### Maximum atomic spin moment and change in volume per atom across point defects in crystals that contain sulfur

For 15 point defects in crystals that contain sulfur, we calculated the maximum atomic spin moment and change in volume per atom. The calculations used r2SCAN and were carried out in VASP.

```
crystal    crystal structure                      defect  max. spin moment of an atom (μB)  change in volume (%)
AlTlS2              P6_3/mmc  Mn-doped, cell of 32 atoms                              3.88                  0.28
KCrS2                   R-3m  Sr-doped, cell of 28 atoms                              3.22                  0.35
Cr2S3                    R-3   P-doped, cell of 30 atoms                              2.95                 -0.44
Cu2ZnSnS4                I-4  Ta-doped, cell of 32 atoms                              0.61                 -0.63
ScBiSO2                P-6m2   N-doped, cell of 30 atoms                              0.57                  0.70
HgS                   P3_221  As-doped, cell of 24 atoms                              0.34                  0.67
ReSeS                  F-43m  Br-doped, cell of 24 atoms                              0.31                  1.01
MgS                rock salt  Sb-doped, cell of 54 atoms                              0.27                  1.99
TlBS3                 P2_1/c                      25% Si                              0.23                  1.52
ZnAl2S4                  I-4                      10% Ge                              0.19                  1.08
BPS4                     I-4  Ge-doped, cell of 30 atoms                              0.18                  5.80
Zn3Al2S6                  R3                     4.17% P                              0.18                  0.17
PtS                 P4_2/mmc  Si-doped, cell of 32 atoms                              0.16                  0.29
SnS2                   I-42d  Bi-doped, cell of 30 atoms                              0.15                  1.43
HfS2                   I-42d                      10% Al                              0.12                 -2.63
```

Of all the crystals here, Mn-doped AlTlS2 has the largest maximum atomic spin moment, at 3.88 μB. HfS2 with 10% Al has the smallest, at 0.12 μB. Sorting the crystals by maximum atomic spin moment does not sort them by change in volume per atom in any recognisable way.